The table lists elastic constant C12 and elastic constant C33 for 10 crystals of three elements, all calculated with HSEsol in the unnamed code.

```json
[
  {"crystal": "ZrTaC2 (P-3m1)", "C12 (GPa)": 146.49, "C33 (GPa)": 570},
  {"crystal": "SrNiBr6 (R-3m)", "C12 (GPa)": 4.77, "C33 (GPa)": 63},
  {"crystal": "NiPd2Sn (P4/mmm)", "C12 (GPa)": 151.52, "C33 (GPa)": 270},
  {"crystal": "HfZn3Al3 (R-3m)", "C12 (GPa)": 48.58, "C33 (GPa)": 160},
  {"crystal": "CuPd2Sn (P4/mmm)", "C12 (GPa)": 135.21, "C33 (GPa)": 222},
  {"crystal": "Ti3Co2Cu (P4/mmm)", "C12 (GPa)": 302.73, "C33 (GPa)": 231},
  {"crystal": "SrNiCl6 (R-3m)", "C12 (GPa)": 5.35, "C33 (GPa)": 85},
  {"crystal": "HfZn3Ga3 (R-3m)", "C12 (GPa)": 58.67, "C33 (GPa)": 166},
  {"crystal": "SrNiF6 (R-3m)", "C12 (GPa)": 49.04, "C33 (GPa)": 159},
  {"crystal": "ZrNbC2 (P-3m1)", "C12 (GPa)": 133.24, "C33 (GPa)": 555}
]
```

The highest elastic constant C12 in the table is that of Ti3Co2Cu (302.73 GPa), the lowest that of SrNiBr6 (4.77 GPa). On the whole, crystals with a higher elastic constant C12 also have a higher elastic constant C33, though not without exception. Compare Ti3Co2Cu with ZrTaC2: Ti3Co2Cu has the higher elastic constant C12 (302.73 GPa against 146.49 GPa) but the lower elastic constant C33 (231 GPa against 570 GPa).